## Crystals of two elements: elastic constant C12, Poisson's ratio and maximum zone-centre phonon frequency without LO shift

For each of 9 crystals of two elements, the table gives the elastic constant C12, Poisson's ratio and maximum zone-centre phonon frequency without LO shift as calculated with LDA in SIESTA.

```
crystal,C12 (GPa),Poisson's ratio,"max. phonon at Γ, no LO shift (cm⁻¹)"
PtPb2 (P-3m1),45.9,0.386,121.5
AlCu3 (Fm-3m),191.7,0.371,330.9
GeSe2 (CdI2 type),42.2,0.323,273.7
NiRu (P4/mmm),228.2,0.307,249.4
Mg3As2 (P-3m1),51.4,0.306,296.7
RuSi (P2_13),182.7,0.290,453.1
HfIr2 (cubic Laves),229.8,0.288,278.5
GaS (R-3m),30.8,0.235,371.4
TaS2 (CdI2 type),37.1,0.195,381.4
```

- Crystals with a higher Poisson's ratio tend to have a lower maximum zone-centre phonon frequency without LO shift.
- The tendency does not hold for AlCu3 and NiRu. Here the crystal with the higher Poisson's ratio, AlCu3 (0.371 against 0.307), has the higher maximum zone-centre phonon frequency without LO shift (330.9 cm⁻¹ against 249.4 cm⁻¹).
- The highest maximum zone-centre phonon frequency without LO shift in the table belongs to RuSi, at 453.1 cm⁻¹, and the lowest to PtPb2, at 121.5 cm⁻¹.